We ran rVV10 calculations in VASP for 7 sheets that contain tellurium. The table shows the resulting minimum direct gap and electron affinity.

\begin{tabular}{lrrr}
\hline
crystal & form & minimum direct gap (eV) & electron affinity (eV) \\
\hline
MoTe2 & single layer & 1.03 & 3.99 \\
Sc4Te5Se & single layer & 0.42 & 4.93 \\
WMoTe4 & 3 layers & 0.92 & 3.99 \\
GeBi2Te4 & 2 layers & 0.59 & 4.46 \\
ThTe3 & 2 layers & 0.57 & 5.15 \\
ThTe2I2 & 3 layers & 0.78 & 4.73 \\
As2Te2S & turned 180°, Te over S & 0.86 & 4.37 \\
\hline
\end{tabular}

Crystals with a larger minimum direct gap mostly have a smaller electron affinity. Compare ThTe3 and Sc4Te5Se. ThTe3 has a larger minimum direct gap (0.57 eV, against 0.42 eV for Sc4Te5Se), but a larger electron affinity (5.15 eV, against 4.93 eV).